Below are 9 crystals of space group Im-3. Their net spin moment per atom, lattice parameter a and formation energy come from calculations with PBE+U in VASP. The mean atomic mass is fixed by the formula. The calculations do not change it.

```
crystal      net moment per atom (μB)  a (Å)  mean atomic mass (u)  formation energy (eV/atom)
MgCr3Ni4O12                      0.60   7.32                    30                       −1.43
YMn4Co3O12                       1.10   7.43                    34                       −1.95
CaZr4Mn3O12                      0.25   7.97                    38                       −3.24
Mn7TlO12                         1.33   7.55                    39                       −1.83
SrMn3Sn4O12                      0.25   7.94                    46                       −2.18
Mn4AgAu3O12                      0.71   7.64                    56                       −1.24
GdFe4As12                        0.36   8.34                    75                       −0.36
GdRu4Sb12                        0.41   9.38                   119                       −0.28
Gd12Ni6Pb                        4.66   9.88                   129                       −0.31
```

Of all the crystals, Gd12Ni6Pb has the largest lattice parameter a (9.88 Å). MgCr3Ni4O12 has the smallest lattice parameter a (7.32 Å). The lattice parameter a and the mean atomic mass tend to rise together. A crystal with a larger lattice parameter a usually has a higher mean atomic mass too.

Compare CaZr4Mn3O12 with Mn4AgAu3O12. The lattice parameter a is larger for CaZr4Mn3O12 (7.97 Å) than for Mn4AgAu3O12 (7.64 Å). But the mean atomic mass of CaZr4Mn3O12 (38 u) is lower than that of Mn4AgAu3O12 (56 u). The mean lattice parameter a is 9.20 Å for the 3 crystals that contain gadolinium. It is 7.64 Å for the other crystals.

Some of these crystals exist only on paper. The calculations do not show whether all of them can be made.